### Computed formation energy and minimum optical phonon frequency for a set of crystals of space group Imm2

For 9 crystals of space group Imm2, we report the formation energy and minimum optical phonon frequency as obtained from calculations with r2SCAN, run in the unnamed code.

| crystal | formation energy (eV/atom) | min. optical phonon at Γ (cm⁻¹) |
|---|---|---|
| NaLaZr2O6 | -3.456 | 18.08 |
| AlGa2SbP2 | -0.400 | 74.70 |
| GaIn2N3 | -0.241 | 108.00 |
| NbMoN2 | -0.896 | 217.87 |
| GaIn4Bi2P3 | -0.183 | 14.59 |
| W4Si3Ge5 | -0.012 | 130.30 |
| GaIn2As3 | -0.401 | 55.67 |
| TaNbBi2 | 0.404 | 79.01 |
| Ga5Sb3As2 | -0.301 | 53.77 |

There is no evident connection between the minimum optical phonon frequency and the formation energy of the crystals listed here. The minimum optical phonon frequency ranges from 14.59 cm⁻¹ for GaIn4Bi2P3 up to 217.87 cm⁻¹ for NbMoN2.